**The volume per atom and density of crystals that contain arsenic from calculation**

Gathered in the table are 14 crystals that contain arsenic, together with their volume per atom and density as calculated with VASP 6.6.1 using BLYP. The mean atomic mass given in the table is not a calculated result but follows directly from the chemical formula.

| crystal | mean atomic mass (u) | volume per atom (Å³) | density (g/cm³) |
|---|---|---|---|
| RbCa2AsSe (I-4m2) | 64 | 42.9 | 2.474 |
| LaAs (rock salt) | 107 | 31.3 | 5.667 |
| Ga4SbAs3 (P-43m) | 78 | 27.0 | 4.816 |
| Al4SbAs3 (P-43m) | 57 | 26.2 | 3.600 |
| GaAs (zinc blende) | 72 | 25.3 | 4.750 |
| NaBeAs (P6_3/mmc) | 36 | 19.8 | 2.994 |
| Sr2Ti2As2OF2 (I4/mmm) | 53 | 18.9 | 4.644 |
| LiZnAs (half-Heusler) | 49 | 18.8 | 4.336 |
| Li2Zn2AsP (P-4m2) | 42 | 17.8 | 3.906 |
| NbSiAs (P4/nmm) | 65 | 17.3 | 6.271 |
| TaSiAs (P4/nmm) | 95 | 17.3 | 9.105 |
| WSiAs (P4/nmm) | 96 | 16.7 | 9.527 |
| BAs (zinc blende) | 43 | 14.5 | 4.896 |
| B2AsP (P-4m2) | 32 | 13.3 | 3.988 |

The highest density in the set belongs to WSiAs (9.527 g/cm³), and the lowest to RbCa2AsSe (2.474 g/cm³). In most of these crystals a higher mean atomic mass is matched by a higher density, although this holds as a tendency rather than a rule. A counterexample is provided by RbCa2AsSe, whose mean atomic mass is higher than that of BAs (64 u against 43 u) while its density is lower (2.474 g/cm³ against 4.896 g/cm³). The heavier atoms of RbCa2AsSe are more than offset by the larger space each occupies, 42.9 Å³ compared with 14.5 Å³ for BAs, and this is why RbCa2AsSe is the less dense of the two. The comparison of RbCa2AsSe and NbSiAs is instructive: their mean atomic masses, 64 u and 65 u, nearly coincide, yet their densities of 2.474 g/cm³ and 6.271 g/cm³ are clearly apart. The 3 crystals that contain silicon have a mean density of 8.301 g/cm³, compared with 4.188 g/cm³ for the remainder.